## Crystals that contain phosphorus and their elastic constant C13, density, transverse speed of sound and elastic constant C33

The following table gives the elastic constant C13, density, transverse speed of sound and elastic constant C33 for 9 crystals that contain phosphorus. Every entry is the result of a PBEsol calculation performed with SIESTA 5.4.2.

```
crystal  structure  C13 (GPa)  density (g/cm³)  transverse speed of sound (km/s)  C33 (GPa)
BP            R-3m       37.4            2.933                              7.26        392
AlP           R-3m       36.6            2.267                              4.27        176
Al3As2P       P3m1       39.9            3.247                              3.58        148
GaP           R-3m       30.3            4.054                              3.51        182
MgGeP2       I-42d       56.8            2.942                              3.17         79
GaInP2        P3m1       35.6            4.423                              2.94        154
La2P        I4/mmm       42.1            6.410                              2.36        132
InCdPS         R3m       43.3            4.790                              2.29        112
SnP          P-3m1       39.6            4.951                              1.97         80
```

On the whole, crystals with a higher density have a lower transverse speed of sound, although there are exceptions. A counterexample: BP (density 2.933 g/cm³, transverse speed of sound 7.26 km/s) and AlP (density 2.267 g/cm³, transverse speed of sound 4.27 km/s). The density of BP is higher, yet its transverse speed of sound is higher. The highest density in the table belongs to La2P and the lowest to AlP. Similar densities do not imply similar transverse speeds of sound, as BP and MgGeP2 show: 2.933 g/cm³ and 2.942 g/cm³ in density, but 7.26 km/s and 3.17 km/s in transverse speed of sound. Stepping down the group in BP 2.933 g/cm³, AlP 2.267 g/cm³, GaP 4.054 g/cm³ does not change the density in a uniform direction.